# Computed formation energy, effective electron mass, maximum zone-centre phonon frequency without LO shift and minimum direct gap of selected crystals that contain lead

For 13 crystals that contain lead, the formation energy, effective electron mass, maximum zone-centre phonon frequency without LO shift and minimum direct gap given below were obtained from PBEsol calculations performed in the unnamed code.

\begin{tabular}{lrrrrr}
\hline
crystal & structure & formation energy (eV/atom) & electron mass (mₑ) & max. phonon at Γ, no LO shift (cm⁻¹) & minimum direct gap (eV) \\
\hline
BaZr2PbO6 & Pmm2 & -2.95 & 0.68 & 708.37 & 3.53 \\
HfTiPb2O6 & R3m & -2.47 & 1.19 & 802.30 & 2.73 \\
MgPb2TeO6 & Fm-3m & -1.51 & 0.47 & 753.60 & 2.59 \\
Rb2PbO2 & P2\_12\_12\_1 & -1.24 & 1.10 & 517.40 & 2.47 \\
ZrSn2Pb3O9 & Pmm2 & -1.80 & 0.39 & 720.84 & 2.09 \\
ZrTi2Pb3O9 & Cmmm & -2.40 & 0.69 & 797.42 & 2.08 \\
LaTaPb2O6 & Pmm2 & -2.26 & 0.40 & 825.13 & 1.98 \\
Ti2Pb3O7 & I4/mmm & -2.13 & 0.66 & 624.86 & 1.80 \\
Ba2TiPbO6 & Fm-3m & -2.49 & 0.37 & 730.85 & 1.67 \\
CdPbTe2 & Pmc2\_1 & -0.25 & 0.43 & 151.60 & 1.35 \\
ScPb2SbO6 & Amm2 & -1.85 & 0.52 & 712.68 & 1.14 \\
MgPb2Te2Se & I4/mmm & -0.54 & 0.18 & 251.93 & 0.96 \\
Pb6TeSe5 & P-6m2 & -0.39 & 0.21 & 148.07 & 0.77 \\
\hline
\end{tabular}

Among the entries, the largest effective electron mass belongs to HfTiPb2O6, at 1.19 mₑ, and the smallest to MgPb2Te2Se, at 0.18 mₑ. Across the table, effective electron mass and minimum direct gap tend to increase together: crystals with a larger effective electron mass mostly have a larger minimum direct gap. ScPb2SbO6 and ZrSn2Pb3O9 depart from this tendency. ScPb2SbO6 has the larger effective electron mass (0.52 mₑ against 0.39 mₑ), yet its minimum direct gap (1.14 eV) is smaller than that of ZrSn2Pb3O9 (2.09 eV).